### Lattice parameter a and density of states at the Fermi level for a set of crystals of space group Fm-3m

For this part of the work we calculated the lattice parameter a and density of states at the Fermi level of 6 crystals of space group Fm-3m, using RPBE as implemented in VASP, and the results are collected in the table below.

| crystal | a (Å) | DOS at the Fermi level (states/eV per atom) |
|---|---|---|
| CuW3 | 6.27 | 1.175 |
| AlW3 | 6.33 | 0.870 |
| TaW3 | 6.43 | 0.433 |
| NiCu6Pt | 7.42 | 0.506 |
| Cu6PdPt | 7.53 | 0.413 |
| Cu6PtAs | 7.57 | 0.395 |

On the whole, crystals with a higher density of states at the Fermi level tend to have a smaller lattice parameter a, although the trend is not without exceptions. The comparison between NiCu6Pt and TaW3 runs the other way. Although the density of states at the Fermi level of NiCu6Pt is higher, at 0.506 states/eV per atom against 0.433 states/eV per atom, its lattice parameter a is larger, at 7.42 Å against 6.43 Å.

For the rest of the table the mean density of states at the Fermi level is 0.826 states/eV per atom, whereas for the 3 crystals that contain platinum it is 0.438 states/eV per atom. The highest density of states at the Fermi level in the table belongs to CuW3 (1.175 states/eV per atom), and the lowest to Cu6PtAs (0.395 states/eV per atom).